Let's start with the table. It has 10 titanium-doped crystals, and the maximum gap near the Fermi level, maximum atomic spin moment and substitution energy for each come from calculations with PBEsol in VASP 6.6.1.

\begin{tabular}{lrrrrr}
\hline
crystal & crystal structure & defect & max. gap near the Fermi level (eV) & max. spin moment of an atom (μB) & substitution energy (eV) \\
\hline
LuYTa2O8 & P2 & Ti-doped, cell of 24 atoms & 3.6 & 0.109 & 2.16 \\
Li2TaSbO6 & R3 & Ti-doped, cell of 40 atoms & 3.0 & 0.139 & 2.40 \\
Na3VO4 & I-42m & Ti-doped, cell of 32 atoms & 3.8 & 0.188 & 1.59 \\
Sr3V2O8 & R-3m & Ti-doped, cell of 26 atoms & 3.3 & 0.208 & 1.61 \\
La2O3 & P-3m1 & Ti-doped, cell of 45 atoms & 3.4 & 0.505 & 2.44 \\
GaIn3P4 & Amm2 & Ti-doped, cell of 32 atoms & 0.8 & 0.631 & -0.08 \\
Al2In2Sb3As & Pmm2 & Ti-doped, cell of 32 atoms & 0.3 & 0.768 & 0.67 \\
YScF6 & Fm-3m & Ti-doped, cell of 32 atoms & 5.2 & 0.856 & 3.71 \\
CaF2 & fluorite & Ti-doped, cell of 48 atoms & 6.0 & 1.666 & 3.94 \\
K2V2MnO7 & P-42\_1m & Ti-doped, cell of 24 atoms & 0.5 & 4.093 & -0.82 \\
\hline
\end{tabular}

For substitution energy, the two ends are Ti-doped CaF2 at 3.94 eV and Ti-doped K2V2MnO7 at −0.82 eV. A crystal with a higher substitution energy here usually also has a larger maximum gap near the Fermi level, though it isn't a strict rule. If you compare Ti-doped Li2TaSbO6 with Ti-doped Na3VO4, it goes against the trend. Ti-doped Li2TaSbO6 has the higher substitution energy (2.40 eV against 1.59 eV), and still its maximum gap near the Fermi level (3.0 eV) is smaller than that of Ti-doped Na3VO4 (3.8 eV). For the substitution energy, the 3 crystals that contain vanadium give a mean of 0.79 eV, and all the others a mean of 2.18 eV.